## Crystals of three elements: elastic constant C11 and formation energy

The table below lists the elastic constant C11 and formation energy of 15 crystals of three elements, all calculated with MACE-MPA-0 in MACE.

| crystal | structure | C11 (GPa) | formation energy (eV/atom) |
|---|---|---|---|
| Si5SnC6 | P3m1 | 389 | -0.03 |
| HfRuB | P-62m | 380 | -0.74 |
| Co3Cu2Pt3 | R3m | 356 | 0.00 |
| LiGaO2 | R-3m | 307 | -2.11 |
| Al2CoPt | P4/mmm | 299 | -0.76 |
| ScGa3O6 | P-3m1 | 275 | -2.38 |
| NbPtSi | half-Heusler | 214 | -0.44 |
| TiVGe2 | P4/mmm | 190 | -0.21 |
| Al2CoCu | P3m1 | 184 | -0.06 |
| KNbO3 | R3m | 178 | -2.60 |
| SrCuN | P6_3/mmc | 138 | -0.08 |
| PdGeAs | half-Heusler | 109 | -0.20 |
| Zn5Hg3S8 | P3m1 | 90 | -0.53 |
| GaIn4Sb5 | I-4m2 | 73 | -0.12 |
| Mn5HgTe6 | P3m1 | 56 | -0.14 |

If you sort the crystals by elastic constant C11, the formation energy jumps around without any clear trend. Averaged over the 3 crystals that contain oxygen, the formation energy is -2.36 eV/atom. For the remaining crystals the mean is -0.28 eV/atom. The formation energy ranges from -2.60 eV/atom for KNbO3 up to 0.00 eV/atom for Co3Cu2Pt3.